**Crystals of three elements, maximum atomic spin moments from calculation**

Calculations with OFR2 in VASP 6.6.1 give the maximum atomic spin moments of the 17 crystals of three elements shown in the table. The calculations use structures relaxed earlier with r2SCAN. The column for mean atomic mass reflects the formula alone, not the calculations.

| crystal | structure | max. spin moment of an atom (μB) | mean atomic mass (u) |
|---|---|---|---|
| V6AlSn | Pm-3 | 0.324 | 56 |
| ZnCuO2 | P4/nmm | 0.588 | 40 |
| ZnCuO2 | P4/mmm | 0.596 | 40 |
| AlCo5Si4 | P4/mmm | 0.795 | 43 |
| Sr2VO4 | I4/mmm | 0.859 | 41 |
| Co2Ni5Pt | I4/mmm | 1.773 | 76 |
| CoNiPt2 | P4/mmm | 2.005 | 127 |
| Cr5AlSi4 | P4/mmm | 2.269 | 40 |
| Mn5AlSi4 | P4/mmm | 2.304 | 41 |
| V2CrRh5 | Amm2 | 2.366 | 84 |
| Fe2CoSi | F-43m | 2.653 | 50 |
| Fe2CoGe | F-43m | 2.677 | 61 |
| Ca2Cr2O5 | P4/mmm | 2.685 | 29 |
| MnAlCo2 | P4/mmm | 2.891 | 50 |
| Sr2MnO3 | Immm | 3.203 | 46 |
| MnCo2Pb | Heusler | 3.397 | 95 |
| BaMn3O4 | Cmmm | 3.938 | 46 |

The maximum atomic spin moment ranges from 0.324 μB for V6AlSn to 3.938 μB for BaMn3O4. Here mean atomic mass gives no clear indication of maximum atomic spin moment. For the 5 crystals that contain manganese, the mean maximum atomic spin moment is 3.147 μB, against 1.633 μB for the others.